# Results for the maximum atomic spin moments of crystals that contain selenium

We calculated the maximum atomic spin moments of 16 crystals that contain selenium with LDA, using GPAW 26.7.0, and collected the results in the table below. The geometries were taken from an earlier relaxation with rev-vdW-DF2. The column for mean atomic mass followed from the composition alone and did not depend on the calculations.

| crystal | structure | max. spin moment of an atom (μB) | mean atomic mass (u) |
|---|---|---|---|
| ZrVSe4 | P-6m2 | 0.77 | 76.34 |
| HfVSeS3 | P3m1 | 1.04 | 67.43 |
| VSnSe2S2 | P3m1 | 1.09 | 65.29 |
| HfVSe4 | P-3m1 | 1.10 | 90.89 |
| NiGeP2Se6 | C2 | 1.05 | 66.71 |
| HfVSnSe6 | P3m1 | 1.21 | 91.33 |
| V2PtSnSe8 | P3m1 | 1.21 | 87.29 |
| CrSe2 | Pa-3 | 2.26 | 69.98 |
| TiVSnSe6 | P3m1 | 1.13 | 76.82 |
| V4Te7Se | P3m1 | 0.56 | 97.99 |
| VMoSnSe6 | P3m1 | 1.02 | 82.16 |
| VAgP2Se6 | C2 | 1.76 | 69.46 |
| V4Te5Se3 | P3m1 | 0.54 | 89.89 |
| ZrVSnSe6 | P3m1 | 1.22 | 81.63 |
| NiSnP2Se6 | C2 | 0.94 | 71.32 |
| VWSe2S2 | P3m1 | 0.54 | 76.14 |

The values gave no indication of a clear link between the maximum atomic spin moment and the mean atomic mass. The maximum atomic spin moment did not vary monotonically down the group in the series TiVSnSe6 1.13 μB, ZrVSnSe6 1.22 μB, HfVSnSe6 1.21 μB. Despite a similar maximum atomic spin moment, 1.09 μB for VSnSe2S2 and 1.10 μB for HfVSe4, their mean atomic mass differed markedly, at 65.29 u and 90.89 u. A mean maximum atomic spin moment of 1.01 μB was found for the 13 crystals that contain vanadium, and one of 1.42 μB for the rest.